A table of mean nearest-neighbour distance and surface energy for films with (0001) faces

This table gathers mean nearest-neighbour distance and surface energy for 7 films with (0001) faces. All of them came from SevenNet-0 calculations run in SevenNet 0.13.0.

| crystal | crystal structure | film | mean nearest-neighbour distance (Å) | surface energy (J/m²) |
|---|---|---|---|---|
| Fe2S3(0001) | R-3c | 7.0 Å | 2.26 | 0.29 |
| ScCd3(0001) | P6_3/mmc | 7.4 Å | 3.07 | 0.67 |
| Ag(0001) | hcp | 14.4 Å | 2.94 | 0.72 |
| In2O3(0001) | R-3c | 7.3 Å | 2.09 | 0.93 |
| CrSi2(0001) | P6_222 | 8.4 Å | 2.42 | 1.51 |
| Al2O3(0001) | R-3c | 4.3 Å | 1.75 | 1.61 |
| SiO2(0001) | P3_221 | 11.0 Å | 1.60 | 2.20 |

The largest mean nearest-neighbour distance belonged to ScCd3(0001) (3.07 Å), the smallest to SiO2(0001) (1.60 Å). Broadly, the crystals with the higher surface energies were those with the smaller mean nearest-neighbour distances. Not every pair followed this tendency. Ag(0001) had the higher surface energy (0.72 J/m² against 0.29 J/m² for Fe2S3(0001)), yet its mean nearest-neighbour distance was larger: 2.94 Å against 2.26 Å.